Maximum atomic spin moment and maximum gap near the Fermi level of 10 point defects in crystals that contain oxygen, from PBE0 calculations in VASP 6.6.1. Before these calculations, all structures were relaxed with PBE.

```
crystal     crystal structure                                             defect  max. spin moment of an atom (μB)  max. gap near the Fermi level (eV)
BiFeO3                    R3c                   F interstitial, cell of 31 atoms                             4.156                               1.931
Co3O4                   Fd-3m                   N interstitial, cell of 29 atoms                             2.782                               2.533
GaCuO2               P6_3/mmc                         Ni-doped, cell of 32 atoms                             0.812                               2.406
Na2CuAgO4                 P-1                          N-doped, cell of 24 atoms                             0.729                               2.960
Hf2VAlO8                  I-4         Hf vacancy (site 1 of 2), cell of 23 atoms                             0.705                               1.144
Sr2CaO3                 P-3m1  16.7% N, −2.4% biaxial strain in the (0001) plane                             0.702                               1.377
MgZnO2                   P3m1                          N-doped, cell of 32 atoms                             0.565                               2.133
Mg2Zn2CdO5                R3m         Mg vacancy (site 1 of 2), cell of 29 atoms                             0.550                               1.112
GeO2                     Cmmm    25% B, +0.75% biaxial strain in the (110) plane                             0.523                               1.579
ZrO2                 P4_2/nmc                         Sc-doped, cell of 24 atoms                             0.083                               5.262
```

Maximum gap near the Fermi level shows no clear dependence on maximum atomic spin moment among these crystals. Of all entries, Sc-doped ZrO2 has the largest maximum gap near the Fermi level and the Mg vacancy in Mg2Zn2CdO5 the smallest maximum gap near the Fermi level, with 5.262 eV and 1.112 eV.